**Values of formation energy and mean nearest-neighbour distance across crystals that contain titanium**

Using VASP at the PBEsol level, we calculated the formation energy and mean nearest-neighbour distance of 9 crystals that contain titanium. The table summarizes the results.

```
crystal              formation energy (eV/atom)  mean nearest-neighbour distance (Å)
HfTi (C2/m)                                0.04                               2.9332
TiMnIn2Te4 (I-42m)                        −0.23                               2.7964
HfTi3Ni4Sn4 (P-43m)                       −0.61                               2.5518
TiCo6Si5Ge (P-6m2)                        −0.61                               2.3458
La2TiCuSe6 (Fm-3m)                        −1.09                               2.6125
Ti2GeSnO8 (R3m)                           −2.25                               1.7752
HfTiPb2O6 (I4/m)                          −2.53                               2.1097
Sr2ZrTiO6 (P4/mcc)                        −3.32                               2.1065
Hf2TiO6 (I4/mmm)                          −3.36                               2.1341
```

With 0.04 eV/atom, HfTi shows the highest formation energy. Hf2TiO6 shows the lowest, with −3.36 eV/atom. In most cases, the formation energy is higher where the mean nearest-neighbour distance is larger. Compared with Ti2GeSnO8, Hf2TiO6 has a larger mean nearest-neighbour distance, 2.1341 Å against 1.7752 Å, and nevertheless a lower formation energy, −3.36 eV/atom against −2.25 eV/atom.